All values of minimum direct gap and ionisation energy in the table refer to 17 films with (0001) faces and were computed with GPAW 26.7.0 at the HSE06@PBE level. Prior to these calculations, all structures were relaxed with PBE.

<table>
<tr><th>crystal</th><th>crystal structure</th><th>film</th><th>minimum direct gap (eV)</th><th>ionisation energy (eV)</th></tr>
<tr><td>MgGeO3(0001)</td><td>R-3</td><td>18.6 Å</td><td>5.4</td><td>7.154</td></tr>
<tr><td>SiO2(0001)</td><td>P3_121</td><td>5.5 Å</td><td>5.3</td><td>9.705</td></tr>
<tr><td>Al2O3(0001)</td><td>R-3c</td><td>4.4 Å</td><td>5.0</td><td>6.924</td></tr>
<tr><td>AlN(0001)</td><td>P6_3/mmc</td><td>10.5 Å</td><td>4.6</td><td>6.216</td></tr>
<tr><td>Si2SO3(0001)</td><td>–</td><td>7 Å, S at the surface</td><td>4.0</td><td>7.964</td></tr>
<tr><td>Ga2O3(0001)</td><td>R-3c</td><td>4.5 Å</td><td>3.9</td><td>7.476</td></tr>
<tr><td>Y2O3(0001)</td><td>R-3c</td><td>12.7 Å</td><td>3.8</td><td>4.670</td></tr>
<tr><td>Si3N4(0001)</td><td>P6_3/m</td><td>5.9 Å</td><td>3.6</td><td>7.045</td></tr>
<tr><td>Si15P2N18(0001)</td><td>–</td><td>7 Å, P at the surface</td><td>3.0</td><td>6.696</td></tr>
<tr><td>SnO2(0001)</td><td>P3_221</td><td>6.4 Å</td><td>2.9</td><td>9.334</td></tr>
<tr><td>Al2Rh4S9(0001)</td><td>–</td><td>8 Å, Al at the surface</td><td>2.2</td><td>6.887</td></tr>
<tr><td>SrMgCdP2(0001)</td><td>–</td><td>15 Å, Mg at the surface</td><td>1.8</td><td>4.244</td></tr>
<tr><td>SrCd2P2(0001)</td><td>P-3m1</td><td>7.3 Å</td><td>1.4</td><td>4.630</td></tr>
<tr><td>Ge15Sb2N18(0001)</td><td>–</td><td>8 Å, Sb at the surface</td><td>1.4</td><td>5.711</td></tr>
<tr><td>SrZnCdP2(0001)</td><td>–</td><td>15 Å, Zn at the surface</td><td>1.2</td><td>5.373</td></tr>
<tr><td>K3P(0001)</td><td>P6_3/mmc</td><td>20.3 Å</td><td>0.9</td><td>2.558</td></tr>
<tr><td>Rh4Ir2S9(0001)</td><td>–</td><td>8 Å, Ir at the surface</td><td>0.8</td><td>5.732</td></tr>
</table>

The ionisation energy and the minimum direct gap tend to increase together, so that crystals whose ionisation energy is higher mostly show a larger minimum direct gap. For SnO2(0001) and AlN(0001) the tendency does not hold. With 9.334 eV, the ionisation energy of SnO2(0001) is higher than the 6.216 eV of AlN(0001), yet its minimum direct gap, 2.9 eV, is smaller than 4.6 eV. A further exception concerns Rh4Ir2S9(0001) and SrMgCdP2(0001): although Rh4Ir2S9(0001) has the higher ionisation energy (5.732 eV against 4.244 eV), its minimum direct gap of 0.8 eV is smaller than the 1.8 eV found for SrMgCdP2(0001). A similar ionisation energy, 6.924 eV for Al2O3(0001) and 6.887 eV for Al2Rh4S9(0001), does not imply a similar minimum direct gap: the values are 5.0 eV and 2.2 eV. The 7 crystals that contain oxygen have a mean minimum direct gap of 4.3 eV, while the remaining ones average 2.1 eV. The minimum direct gap is largest for MgGeO3(0001) (5.4 eV) and smallest for Rh4Ir2S9(0001) (0.8 eV).